## Crystals of three elements: calculated band gaps

We calculate the band gaps of 16 crystals of three elements with PBEsol0 in PySCF 2.15.1, and the table below gives the results. All structures have already been relaxed with PBEsol, and we use them as they are. The column of mean atomic masses needs no calculation, since the formula fixes it.

```
crystal                    band gap (eV)  mean atomic mass (u)
TiSiO4 (F-43m)                      6.52                  23.3
CsCdF3 (cubic perovskite)           5.44                  60.5
SnSiO4 (F-43m)                      5.43                  35.1
RbCdF3 (cubic perovskite)           5.29                  51.0
CuScO2 (P6_3/mmc)                   4.06                  35.1
SrTiO3 (cubic perovskite)           3.94                  36.7
Ga3InP4 (P-4m2)                     2.83                  56.0
LiZnP (half-Heusler)                2.47                  34.4
GaInP2 (P-4m2)                      2.32                  61.6
KInTe2 (I4/mcm)                     2.17                 102.3
CaZn2P2 (P-3m1)                     2.07                  46.6
CdPbSe2 (P3m1)                      1.92                 119.4
GaInSe2 (Pmn2_1)                    1.91                  85.6
CsSnI3 (cubic perovskite)           1.32                 126.5
Pb2TeSe (R-3m)                      1.19                 155.2
In4SbAs3 (P3m1)                     0.72                 100.7
```

As a tendency, the table pairs a larger band gap with a lower mean atomic mass. CsCdF3 and LiZnP go against this tendency: CsCdF3 has the larger band gap (5.44 eV against 2.47 eV), yet its mean atomic mass is higher, 60.5 u against 34.4 u. In4SbAs3 gives the smallest band gap we find in this table, 0.72 eV, while TiSiO4 gives the largest band gap, 6.52 eV. The 4 crystals that contain oxygen have a mean band gap of 4.99 eV, the others one of 2.47 eV.